For each of 8 films with (100) faces, the file records the electron affinity, ionisation energy, band gap and surface energy as calculated with PBE using VASP 6.6.1.

<table>
<tr><th>crystal</th><th>crystal structure</th><th>film</th><th>electron affinity (eV)</th><th>ionisation energy (eV)</th><th>band gap (eV)</th><th>surface energy (J/m²)</th></tr>
<tr><td>HfO2(100)</td><td>C2/m</td><td>12.6 Å</td><td>2.159</td><td>5.65</td><td>3.5</td><td>1.58</td></tr>
<tr><td>GaIn2N3(100)</td><td>Cmc2_1</td><td>5.2 Å</td><td>4.667</td><td>4.89</td><td>0.2</td><td>1.44</td></tr>
<tr><td>Al3AsP2(100)</td><td>Pmn2_1</td><td>9.9 Å</td><td>4.609</td><td>5.58</td><td>1.0</td><td>0.82</td></tr>
<tr><td>Si2GeC(100)</td><td>Pmn2_1</td><td>3.4 Å</td><td>4.059</td><td>4.86</td><td>0.8</td><td>0.80</td></tr>
<tr><td>GaIn2Sb3(100)</td><td>I-4m2</td><td>6.9 Å</td><td>4.340</td><td>4.55</td><td>0.2</td><td>0.40</td></tr>
<tr><td>InCu3O2(100)</td><td>P2</td><td>4.6 Å</td><td>3.483</td><td>4.36</td><td>0.9</td><td>0.37</td></tr>
<tr><td>In2SbAs(100)</td><td>Pmn2_1</td><td>4.5 Å</td><td>3.744</td><td>4.96</td><td>1.2</td><td>0.31</td></tr>
<tr><td>CO2(100)</td><td>P4_12_12</td><td>10.2 Å</td><td>4.268</td><td>9.38</td><td>5.1</td><td>−0.67</td></tr>
</table>

The 3 crystals that contain oxygen have a mean band gap of 3.2 eV. For the remaining entries the mean is 0.7 eV. Crystals with a larger band gap generally also have a higher ionisation energy, although the pattern is not without exceptions. One counter-example is InCu3O2(100), whose band gap of 0.9 eV is larger than the 0.2 eV of GaIn2N3(100). Even so, its ionisation energy is lower, at 4.36 eV compared with 4.89 eV.